What this table holds is the band gap and volume per atom of 16 crystals of three elements. None of it is measured: every value comes from LDA+U calculations run in the unnamed plane-wave code.

```json
[
  {"crystal": "Ti3SbO2 (P-3m1)", "band gap (eV)": 0.0, "volume per atom (Å³)": 12.4},
  {"crystal": "LuNbC2 (R-3m)", "band gap (eV)": 0.0, "volume per atom (Å³)": 11.9},
  {"crystal": "LaNbC2 (R-3m)", "band gap (eV)": 0.0, "volume per atom (Å³)": 14.0},
  {"crystal": "CoNi2O4 (spinel)", "band gap (eV)": 0.0, "volume per atom (Å³)": 9.6},
  {"crystal": "Cd2SeS (P3m1)", "band gap (eV)": 0.6, "volume per atom (Å³)": 25.4},
  {"crystal": "ZnSn3O4 (P-1)", "band gap (eV)": 0.8, "volume per atom (Å³)": 16.4},
  {"crystal": "MgSn3O4 (P-1)", "band gap (eV)": 1.0, "volume per atom (Å³)": 16.4},
  {"crystal": "InCuO2 (R-3m)", "band gap (eV)": 1.2, "volume per atom (Å³)": 13.3},
  {"crystal": "MgTiO3 (cubic perovskite)", "band gap (eV)": 1.6, "volume per atom (Å³)": 10.8},
  {"crystal": "Zn2SeS (P3m1)", "band gap (eV)": 1.6, "volume per atom (Å³)": 20.3},
  {"crystal": "CrWO6 (Pm)", "band gap (eV)": 1.8, "volume per atom (Å³)": 14.1},
  {"crystal": "SrTiO3 (cubic perovskite)", "band gap (eV)": 2.3, "volume per atom (Å³)": 11.5},
  {"crystal": "Mg4Se3S (R3m)", "band gap (eV)": 2.6, "volume per atom (Å³)": 24.4},
  {"crystal": "ZrTiO4 (P-4m2)", "band gap (eV)": 2.7, "volume per atom (Å³)": 10.1},
  {"crystal": "CuScO2 (R-3m)", "band gap (eV)": 3.4, "volume per atom (Å³)": 12.2},
  {"crystal": "Al2CoO4 (spinel)", "band gap (eV)": 3.6, "volume per atom (Å³)": 9.3}
]
```

Of all the crystals here, the volume per atom is largest for Cd2SeS (25.4 Å³) and smallest for Al2CoO4 (9.3 Å³). If you try to line up the volumes per atom against the band gaps, no clear pattern comes out for these crystals.